### Calculated reflectance at 589 nm and refractive index at 193 nm of crystals that contain oxygen

For 11 crystals that contain oxygen we collect here the reflectance at 589 nm and refractive index at 193 nm, obtained from calculations with r2SCAN (shifted to the DD-RSH-CAM gap) in VASP 6.6.1.

```
crystal	structure	reflectance at 589 nm (%)	refractive index at 193 nm
NaO	P4_2/mnm	3	1.481
BaHfP2O8	P-3m1	5	1.679
Li8GeSnO8	Amm2	5	1.777
BaHfAs2O8	P-3m1	6	1.766
Li3TaO4	I-43m	9	2.082
Sr2TaAlO6	Fm-3m	10	2.346
Li3BiO4	I-43m	10	1.854
TaNbAl2O8	P2	11	2.876
TaNbIn2O8	P2	11	2.836
Sc2TaNbO8	P2	12	2.847
Zr3HfO8	I-42m	12	2.527
```

Of the crystals in the table, TaNbAl2O8 has the highest refractive index at 193 nm, at 2.876, and NaO the lowest, at 1.481. On the whole, the reflectance at 589 nm is higher in crystals whose refractive index at 193 nm is higher, although not in every case. One exception is TaNbAl2O8: its refractive index at 193 nm of 2.876 is higher than that of Zr3HfO8 (2.527), but its reflectance at 589 nm, 11 %, is lower than the 12 % of Zr3HfO8. If we separate out the 3 crystals that contain niobium, their mean refractive index at 193 nm comes to 2.853, while the rest average 1.939.